# Calculated heat capacity at 300 K and elastic constant C12 of crystals that contain lithium

We compute the heat capacity at 300 K and elastic constant C12 of 16 crystals that contain lithium with PET-OMAD-S, using UPET, and collect the results in the table below.

```
crystal     structure  isobaric heat capacity at 300 K (J/(K·mol of atoms))  C12 (GPa)
Li2AlRh         F-43m                                                  21.4       70.6
Li2AuSn         F-43m                                                  23.5       58.0
LiYSe2           R-3m                                                  25.2       23.6
LiCd            Fd-3m                                                  23.9       38.0
Li2Te    antifluorite                                                  22.9       19.4
LiGa3      Cu3Au type                                                  25.9       51.0
LiGaSi   half-Heusler                                                  22.2       37.8
LiMgP    half-Heusler                                                  21.9       24.8
Li2AuGe         F-43m                                                  23.1       64.2
BaLiAs       P6_3/mmc                                                  23.6       15.6
Li2S     antifluorite                                                  21.5       17.1
LiHg        CsCl type                                                  24.4       34.0
LiAl2Pd       Heusler                                                  22.2       92.3
LiAlCu2       Heusler                                                  22.6       82.5
SrLiP        P6_3/mmc                                                  22.7       19.1
LiGa            Fd-3m                                                  23.5       36.9
```

No systematic connection between elastic constant C12 and heat capacity at 300 K appears in these data.